The table lists the maximum gap near the Fermi level and defect formation energy of 15 magnesium vacancies in crystals that contain sulfur, calculated with PBEsol in VASP.

```json
[
  {"crystal": "Mg6Te4SeS", "crystal structure": "C2/m", "defect": "Mg vacancy (site 1 of 2), cell of 35 atoms", "max. gap near the Fermi level (eV)": 0.56, "defect formation energy (eV)": 2.75},
  {"crystal": "Mg2SnPb3S6", "crystal structure": "P3m1", "defect": "Mg vacancy (site 1 of 2), cell of 35 atoms", "max. gap near the Fermi level (eV)": 0.22, "defect formation energy (eV)": 3.04},
  {"crystal": "Mg2Zn4Te3S3", "crystal structure": "P3m1", "defect": "Mg vacancy (site 2 of 2), cell of 35 atoms", "max. gap near the Fermi level (eV)": 0.57, "defect formation energy (eV)": 4.18},
  {"crystal": "MgAg2SiS4", "crystal structure": "I-4", "defect": "Mg vacancy, cell of 31 atoms", "max. gap near the Fermi level (eV)": 1.80, "defect formation energy (eV)": 4.29},
  {"crystal": "Mg6TeSe3S2", "crystal structure": "P3m1", "defect": "Mg vacancy (next to 3 Se and 1 Te), cell of 47 atoms", "max. gap near the Fermi level (eV)": 1.60, "defect formation energy (eV)": 4.33},
  {"crystal": "Mg3Zn2S5", "crystal structure": "I4/mmm", "defect": "Mg vacancy (site 2 of 2), cell of 49 atoms", "max. gap near the Fermi level (eV)": 1.06, "defect formation energy (eV)": 4.81},
  {"crystal": "Mg2SeS", "crystal structure": "Cm", "defect": "Mg vacancy (site 6 of 6), cell of 35 atoms", "max. gap near the Fermi level (eV)": 1.49, "defect formation energy (eV)": 5.01},
  {"crystal": "Mg5ZnS6", "crystal structure": "Cmmm", "defect": "Mg vacancy (site 3 of 3), cell of 23 atoms", "max. gap near the Fermi level (eV)": 1.89, "defect formation energy (eV)": 5.10},
  {"crystal": "Mg3ZnS3O", "crystal structure": "Amm2", "defect": "Mg vacancy (next to 2 O), cell of 31 atoms", "max. gap near the Fermi level (eV)": 2.45, "defect formation energy (eV)": 5.21},
  {"crystal": "Mg3ZnS4", "crystal structure": "Cmmm", "defect": "Mg vacancy (site 2 of 2), cell of 31 atoms", "max. gap near the Fermi level (eV)": 1.10, "defect formation energy (eV)": 5.23},
  {"crystal": "MgSc2S4", "crystal structure": "spinel", "defect": "Mg vacancy, cell of 27 atoms", "max. gap near the Fermi level (eV)": 1.58, "defect formation energy (eV)": 5.27},
  {"crystal": "Mg4Se3S", "crystal structure": "Pm", "defect": "Mg vacancy (site 4 of 4), cell of 31 atoms", "max. gap near the Fermi level (eV)": 2.30, "defect formation energy (eV)": 5.28},
  {"crystal": "Mg4CdS5", "crystal structure": "R3m", "defect": "Mg vacancy (site 2 of 4), cell of 29 atoms", "max. gap near the Fermi level (eV)": 2.29, "defect formation energy (eV)": 6.22},
  {"crystal": "MgS", "crystal structure": "P6_3mc", "defect": "Mg vacancy (site 2 of 4), cell of 47 atoms", "max. gap near the Fermi level (eV)": 2.86, "defect formation energy (eV)": 6.24},
  {"crystal": "Mg8SeS7", "crystal structure": "P3m1", "defect": "Mg vacancy (site 8 of 8), cell of 47 atoms", "max. gap near the Fermi level (eV)": 2.76, "defect formation energy (eV)": 6.26}
]
```

Across the table, the maximum gap near the Fermi level spans from 0.22 eV for the Mg vacancy in Mg2SnPb3S6 up to 2.86 eV for the Mg vacancy in MgS. There is a tendency for the defect formation energy to be higher where the maximum gap near the Fermi level is larger. The tendency does not hold for the Mg vacancy in MgAg2SiS4 and the Mg vacancy in Mg3ZnS4. Although the Mg vacancy in MgAg2SiS4 has a larger maximum gap near the Fermi level, 1.80 eV compared with 1.10 eV, its defect formation energy of 4.29 eV is lower than the 5.23 eV of the Mg vacancy in Mg3ZnS4. The same kind of deviation occurs for the Mg vacancy in Mg5ZnS6 and the Mg vacancy in MgSc2S4. The Mg vacancy in Mg5ZnS6 shows the larger maximum gap near the Fermi level of the two, 1.89 eV compared with 1.58 eV. Its defect formation energy is still lower than that of the Mg vacancy in MgSc2S4, 5.10 eV compared with 5.27 eV. A mean maximum gap near the Fermi level of 0.91 eV is found for the 3 crystals that contain tellurium, while the other crystals average 1.82 eV. Despite a similar maximum gap near the Fermi level, 0.56 eV for the Mg vacancy in Mg6Te4SeS and 0.57 eV for the Mg vacancy in Mg2Zn4Te3S3, the two crystals differ clearly in defect formation energy: 2.75 eV against 4.18 eV.

The defects carry no charge. Their energies are referenced to the pure elements, with which atoms are exchanged.